Each row of the table is one of 13 crystals that contain indium, and the columns give the volume per atom and density of states near the Fermi level. These numbers were not measured but calculated, with LDA in CP2K 2026.2.

| crystal | volume per atom (Å³) | DOS within 0.2 eV of the Fermi level (states/eV per atom) |
|---|---|---|
| Zr3Ti3In2C2 (Pmmm) | 16.30 | 0.714 |
| GaIn4Sb4As (R-3m) | 25.13 | 0.573 |
| In2Ni3Cu3 (Pmm2) | 12.66 | 0.499 |
| InSn (P3m1) | 25.49 | 0.476 |
| AlIn2P3 (P-3m1) | 18.55 | 0.453 |
| In3Ni4Si3 (Pm) | 14.51 | 0.430 |
| MgIn (R-3m) | 22.73 | 0.361 |
| InP (NiAs type) | 20.35 | 0.349 |
| GaIn2Te2Se (Immm) | 25.74 | 0.347 |
| GaInTeSe2 (R3m) | 23.96 | 0.295 |
| Ga2InSbN4 (P-42m) | 13.88 | 0.225 |
| Sc3InC (Pm-3m) | 17.68 | 0.157 |
| In2BP3 (P3m1) | 20.23 | 0.030 |

Sorting the crystals by density of states near the Fermi level does not bring any order into the volume per atom. In this table, the two properties are not clearly related. It is instructive to compare InP with GaIn2Te2Se. Their density of states near the Fermi level is almost the same (0.349 states/eV per atom and 0.347 states/eV per atom), yet the volume per atom is 20.35 Å³ for InP and 25.74 Å³ for GaIn2Te2Se. The crystal with the highest density of states near the Fermi level is Zr3Ti3In2C2 (0.714 states/eV per atom), and the one with the lowest density of states near the Fermi level is In2BP3 (0.030 states/eV per atom).